For 7 crystals of four elements I computed the band gap and effective hole mass with LDA in CP2K, and the results are collected in the table below. These calculations start from structures that had already been relaxed with PBE+D3(BJ). Unlike the other columns, the mean atomic mass is simply worked out from the formula.

| crystal | structure | band gap (eV) | hole mass (mₑ) | mean atomic mass (u) |
|---|---|---|---|---|
| MnBi2Te2Se2 | R3m | 0.4 | 0.1 | 126.58 |
| Si3Ge3As2P4 | Cm | 0.4 | 0.3 | 47.99 |
| YInTe2Cl2 | Pc | 1.5 | 0.7 | 88.30 |
| Mo4TeSe4S3 | Pm | 0.5 | 0.9 | 76.96 |
| AgAsH4O4 | P2/m | 0.8 | 1.4 | 25.08 |
| AgSbH4O4 | P2/m | 0.6 | 1.6 | 29.77 |
| AsPN2Cl4 | Cm | 2.6 | 2.8 | 34.46 |

On the whole, a larger effective hole mass goes along with a lower mean atomic mass in this set. This does not hold for AsPN2Cl4 and AgAsH4O4: the effective hole mass of AsPN2Cl4 is larger (2.8 mₑ compared with 1.4 mₑ), but its mean atomic mass is higher, 34.46 u against 25.08 u. AsPN2Cl4 has the largest effective hole mass in the table at 2.8 mₑ, while MnBi2Te2Se2 has the smallest at 0.1 mₑ.